**Bulk modulus, elastic constant C13, volume per atom and elastic constant C44 for crystals that contain magnesium**

The table below gives the bulk modulus, elastic constant C13, volume per atom and elastic constant C44 of 8 crystals that contain magnesium, which I calculated with MACE-MPA-0 in MACE.

```json
[
  {"crystal": "MgPbTeSe (R3m)", "bulk modulus (GPa)": 42.1, "C13 (GPa)": 30.0, "volume per atom (Å³)": 28.258, "C44 (GPa)": 26.6},
  {"crystal": "SrMgCuBi2 (P3m1)", "bulk modulus (GPa)": 39.4, "C13 (GPa)": 32.9, "volume per atom (Å³)": 30.094, "C44 (GPa)": 3.9},
  {"crystal": "MgZn2Se3 (P-3m1)", "bulk modulus (GPa)": 68.0, "C13 (GPa)": 41.4, "volume per atom (Å³)": 19.776, "C44 (GPa)": 33.4},
  {"crystal": "Mg4BeSe5 (I-4)", "bulk modulus (GPa)": 52.5, "C13 (GPa)": 42.6, "volume per atom (Å³)": 24.973, "C44 (GPa)": 30.0},
  {"crystal": "Mg4SiGeO8 (I-4)", "bulk modulus (GPa)": 93.2, "C13 (GPa)": 72.3, "volume per atom (Å³)": 12.155, "C44 (GPa)": 64.3},
  {"crystal": "Mg3Zn2CuO6 (P3m1)", "bulk modulus (GPa)": 126.2, "C13 (GPa)": 96.7, "volume per atom (Å³)": 12.172, "C44 (GPa)": 36.2},
  {"crystal": "La2MgSiO6 (R-3)", "bulk modulus (GPa)": 170.0, "C13 (GPa)": 96.7, "volume per atom (Å³)": 11.309, "C44 (GPa)": 89.5},
  {"crystal": "LuMgNO (P4/mmm)", "bulk modulus (GPa)": 181.8, "C13 (GPa)": 111.2, "volume per atom (Å³)": 11.829, "C44 (GPa)": 148.1}
]
```

As a rule, a higher elastic constant C44 goes with a higher bulk modulus in this table, with some exceptions. Mg4SiGeO8 and Mg3Zn2CuO6 go against this: Mg4SiGeO8 has the higher elastic constant C44 of the two (64.3 GPa against 36.2 GPa), yet its bulk modulus is lower (93.2 GPa against 126.2 GPa).

Averaged over the 4 crystals that contain oxygen, the bulk modulus is 142.8 GPa. For the rest it is 50.5 GPa. Of all entries, LuMgNO shows the highest bulk modulus (181.8 GPa) and SrMgCuBi2 the lowest (39.4 GPa).